For 9 point defects in crystals that contain nitrogen, we calculated distance to the site's neighbours, density of states near the Fermi level and change in volume per atom with PBE as implemented in VASP, and the results are collected below.

```
crystal	crystal structure	defect	mean distance to neighbours (Å)	DOS within 0.4 eV of the Fermi level (states/eV per atom)	change in volume (%)
ZrTi2N3	Immm	Mo-doped, cell of 30 atoms	2.2136	0.4	-1.4
Ti3NbCN3	R3m	16.7% O	2.2167	0.5	0.6
AlGaAsN	P3m1	Se-doped, cell of 36 atoms	2.4669	0.1	0.7
Zr7HfN8	C2/m	12.5% C	2.2854	0.3	1.0
TaNb2CN2	Immm	25% Hf	2.2323	0.4	1.6
HfN	rock salt	S-doped, cell of 54 atoms	2.4413	0.3	1.7
Hf4CN3	Pm-3m	S-doped, cell of 32 atoms	2.4570	0.3	2.9
NbMoN2	P3m1	6.25% Se	2.4223	0.4	4.3
TaNb5N6	R32	20% Bi	2.4776	0.3	7.6
```

Looking at the distance to the site's neighbours, TaNb5N6 with 20% Bi sits at the top with 2.4776 Å, while Mo-doped ZrTi2N3 is at the bottom with 2.2136 Å. The distance to the site's neighbours and the density of states near the Fermi level tend to move in opposite directions: where the distance to the site's neighbours is larger, the density of states near the Fermi level is mostly lower. Look at Ti3NbCN3 with 16.7% O and Mo-doped ZrTi2N3 to see that the rule is not strict: Ti3NbCN3 with 16.7% O has a larger distance to the site's neighbours (2.2167 Å against 2.2136 Å), but a higher density of states near the Fermi level (0.5 states/eV per atom against 0.4 states/eV per atom). With distances to the site's neighbours of 2.4669 Å and 2.4570 Å, Se-doped AlGaAsN and S-doped Hf4CN3 are almost alike in this respect, yet their densities of states near the Fermi level differ clearly (0.1 states/eV per atom and 0.3 states/eV per atom).